The following table gives calculated band gaps for 9 crystals of space group P6_3mc that contain carbon. The calculations used LDA and were carried out in Quantum ESPRESSO. Structural relaxation was done separately, with PBEsol, ahead of the calculations reported here. Note for newcomers: the mean atomic mass column comes from the chemical formula, not from the calculations.

\begin{tabular}{lrr}
\hline
crystal & band gap (eV) & mean atomic mass (u) \\
\hline
Si3GeC2 & 0.000 & 30.15 \\
HfSiC2 & 1.014 & 57.65 \\
GePb3C2 & 0.000 & 119.71 \\
SiC & 1.976 & 20.05 \\
TiSiC2 & 0.959 & 24.99 \\
ZrSiC2 & 0.766 & 35.83 \\
SiCO4 & 5.526 & 17.35 \\
TaSiC2 & 0.000 & 58.26 \\
MoSiC2 & 0.000 & 37.01 \\
\hline
\end{tabular}

- Do not expect a simple group trend in TiSiC2 0.959 eV, ZrSiC2 0.766 eV, HfSiC2 1.014 eV. The band gap does not move consistently in one direction as the element changes.
- The table shows an inverse tendency between mean atomic mass and band gap. A higher mean atomic mass mostly comes with a smaller band gap.
- When HfSiC2 and Si3GeC2 are compared, the tendency is reversed: HfSiC2 has the higher mean atomic mass, 57.65 u against 30.15 u, yet its band gap is larger, 1.014 eV against 0.000 eV.

With LDA, calculated band gaps are usually lower than those measured.